With PBE in the unnamed code, the lattice parameter a and density were calculated for 7 crystals with the Heusler structure that contain antimony, and the table collects the results. Only the mean atomic mass is taken directly from the formula.

| crystal | a (Å) | density (g/cm³) | mean atomic mass (u) |
|---|---|---|---|
| MnCo2Sb | 6.0181 | 8.98 | 73.6 |
| MnNi2Sb | 6.0651 | 8.76 | 73.5 |
| Ni2CuSb | 5.9969 | 9.32 | 75.7 |
| Li2GaSb | 6.7502 | 4.43 | 51.3 |
| VNi2Sb | 6.0667 | 8.63 | 72.5 |
| Li2BSb | 6.2404 | 4.00 | 36.6 |
| Ni2WSb | 6.1501 | 12.08 | 105.7 |

The ranking by mean atomic mass coincides with the ranking by density, without exception.